## Calculated ionisation energy, electron affinity and band gap of films with (0001) faces

For 8 films with (0001) faces, the ionisation energy, electron affinity and band gap were calculated with HSEsol using VASP. The results are collected in the following table. Prior to these calculations, all structures had been relaxed using r2SCAN.

\begin{tabular}{lrrrrr}
\hline
crystal & crystal structure & film & ionisation energy (eV) & electron affinity (eV) & band gap (eV) \\
\hline
GeO2(0001) & P3\_221 & 5.7 Å & 9.357 & 5.547 & 3.81 \\
Y2O3(0001) & P-3m1 & 5.8 Å & 7.471 & 2.138 & 5.33 \\
ScInO3(0001) & R-3 & 9.6 Å & 7.394 & 2.970 & 4.42 \\
Sn3N4(0001) & P6\_3/m & 8.6 Å & 6.495 & 5.543 & 0.95 \\
Te(0001) & P3\_121 & 6.0 Å & 6.096 & 5.566 & 0.53 \\
Ge(0001) & P6\_3/mmc & 20.0 Å, H-capped & 4.588 & 3.830 & 0.76 \\
C(0001) & P6\_3/mmc & 12.4 Å, H-capped & 3.994 & 0.788 & 3.21 \\
Na3Bi(0001) & P6\_3/mmc & 4.8 Å & 3.057 & 2.442 & 0.62 \\
\hline
\end{tabular}

A higher ionisation energy generally goes together with a larger band gap in this table. Te(0001) and C(0001) run against this tendency. Te(0001) has the higher ionisation energy of the two (6.096 eV against 3.994 eV), yet its band gap is smaller (0.53 eV against 3.21 eV). The largest band gap in the table belongs to Y2O3(0001), at 5.33 eV. The smallest belongs to Te(0001), at 0.53 eV. For the 3 entries that contain oxygen, the band gap averages 4.52 eV. The remaining entries average 1.21 eV.